**Calculated minimum direct gap, electron affinity and ionisation energy for films with (11-20) faces**

The following table gives calculated values of minimum direct gap, electron affinity and ionisation energy for 10 films with (11-20) faces. All calculations used HSE03 and were run in VASP. These calculations start from structures relaxed with PBEsol.

```
crystal            crystal structure                    film  minimum direct gap (eV)  electron affinity (eV)  ionisation energy (eV)
In3SbAs2(11-20)                 P3m1                   6.6 Å                      1.0                   4.400                     5.1
GaInSb2(11-20)                  P3m1                   6.7 Å                      1.3                   4.306                     5.2
AlIn2Sb2As(11-20)               P3m1                   8.9 Å                      1.4                   3.804                     5.1
CdO(11-20)                  wurtzite                   3.6 Å                      2.4                   4.472                     6.8
Be3CdSeS3(11-20)                 R3m                   5.4 Å                      2.5                   3.799                     6.3
Cd2SeS(11-20)                      –  8 Å, Se at the surface                      2.6                   3.850                     6.5
CdZnS2(11-20)                   P3m1                   5.9 Å                      3.2                   3.437                     6.6
AgHF2(11-20)                    R-3m                   7.4 Å                      3.6                   3.601                     7.2
Zn3BeSeS3(11-20)                P3m1                   3.7 Å                      4.3                   2.639                     6.9
BN(11-20)                   wurtzite                   7.6 Å                      5.4                   2.226                     7.4
```

Crystals with a higher ionisation energy tend to have a larger minimum direct gap as well. The trend does not hold for every pair. CdO(11-20) has the higher ionisation energy (6.8 eV against 6.5 eV), yet its minimum direct gap is smaller than that of Cd2SeS(11-20) (2.4 eV against 2.6 eV). For the 3 entries that contain indium, the ionisation energy averages 5.1 eV. For all other entries it averages 6.8 eV.